Outward shift of the neighbours, defect formation energy and maximum shift of a host atom in a set of point defects in crystals that contain gallium

This entry holds the outward shift of the neighbours, defect formation energy and maximum shift of a host atom of 14 point defects in crystals that contain gallium, as calculated with PET-MAD-S 1.6+D3(BJ) in UPET.

| crystal | crystal structure | defect | mean outward shift of neighbours (Å) | defect formation energy (eV) | max. shift of a host atom (Å) |
|---|---|---|---|---|---|
| AlGaH6 | Imma | H vacancy (next to 1 Al and 1 Ga), cell of 31 atoms | 0.3 | 0.138 | 0.570 |
| GaCuSeS | I2_12_12_1 | S vacancy, cell of 31 atoms | 0.1 | 3.170 | 0.632 |
| Al2Ga2As3P | P-4m2 | Al-on-As antisite (next to 2 Al and 2 Ga), +0.5% biaxial strain in the (001) plane, cell of 32 atoms | 0.1 | 3.606 | 0.092 |
| AlGa7As6P2 | R3 | As vacancy (next to 1 Al and 3 Ga), cell of 31 atoms | 0.0 | 2.640 | 1.056 |
| Sc3Al4GaN8 | R-3m | N vacancy (next to 3 Al, 1 Ga and 2 Sc), cell of 31 atoms | 0.0 | 3.888 | 0.155 |
| YSc2GaN4 | R3m | Sc-on-Y antisite, cell of 32 atoms | -0.1 | -0.723 | 0.094 |
| Al3Ga2P5 | Imm2 | P-on-Ga antisite, cell of 30 atoms | -0.1 | 2.480 | 0.086 |
| Ga5In3Te3Se5 | P3m1 | Se vacancy (site 1 of 5), cell of 47 atoms | -0.1 | 3.595 | 0.836 |
| Ga4Se3S | P3m1 | S vacancy, cell of 31 atoms | -0.2 | 3.829 | 0.177 |
| GaS | R-3m | S vacancy, cell of 27 atoms | -0.3 | 3.510 | 0.326 |
| GaSb | zinc blende | Ga vacancy, cell of 31 atoms | -0.3 | 2.262 | 0.325 |
| GaInTeSe | P3m1 | Ga vacancy (next to 1 Ga and 3 Se), cell of 31 atoms | -0.4 | 2.377 | 1.403 |
| GaIn3Se4 | P3m1 | Ga vacancy, cell of 31 atoms | -0.6 | 2.330 | 1.218 |
| Ga2In2Se3S | P3m1 | Ga vacancy (site 2 of 2), cell of 31 atoms | -0.6 | 2.340 | 1.196 |

In this table I see no clear relation between outward shift of the neighbours and defect formation energy. The highest defect formation energy in the table belongs to the N vacancy in Sc3Al4GaN8 (3.888 eV), the lowest to the Sc-on-Y antisite in YSc2GaN4 (-0.723 eV). The defect energies are for neutral defects, with atoms exchanged with the pure elements.